In the table that follows, 11 point defects in crystals that contain gallium are listed together with their maximum gap near the Fermi level, change in volume per atom and distance to the site's neighbours, as calculated with LDA in GPAW.

| crystal | crystal structure | defect | max. gap near the Fermi level (eV) | change in volume (%) | mean distance to neighbours (Å) |
|---|---|---|---|---|---|
| Al4GaAs5 | Imm2 | 10% Ge | 0.89 | 0.42 | 2.431 |
| Al3Ga4As7 | Cm | Se-doped, cell of 28 atoms | 0.92 | 0.89 | 2.535 |
| Ga2AsBr | R3m | 25% S, −0.5% biaxial strain in the (0001) plane | 0.85 | −4.59 | 2.408 |
| Ga6AsP5 | P3m1 | 5% Ge | 0.80 | 0.45 | 2.391 |
| Ga2AsP | P-4m2 | 25% Si, +1% biaxial strain in the (001) plane | 0.80 | −3.65 | 2.304 |
| Ga4As3P | P-43m | Si-doped, cell of 32 atoms | 0.72 | 0.44 | 2.378 |
| GaAlP2 | Cm | 25% Zn | 1.31 | −0.91 | 2.316 |
| GaP | I-4m2 | 25% Sn, +2.4% biaxial strain in the (001) plane | 0.91 | 4.42 | 2.574 |
| AlGa2InAs4 | Cm | Sn-doped, cell of 32 atoms | 0.30 | 2.29 | 2.608 |
| Ga3As2P | Imm2 | Se-doped, cell of 30 atoms | 0.65 | 2.08 | 2.529 |
| GaAlAs2 | Cm | 12.5% Si | 0.57 | −0.06 | 2.397 |

At one end of the range lies GaAlP2 with 25% Zn, with a maximum gap near the Fermi level of 1.31 eV, and at the other end lies Sn-doped AlGa2InAs4, with a maximum gap near the Fermi level of 0.30 eV. When the entries are compared, no systematic connection is found between the change in volume per atom and the maximum gap near the Fermi level.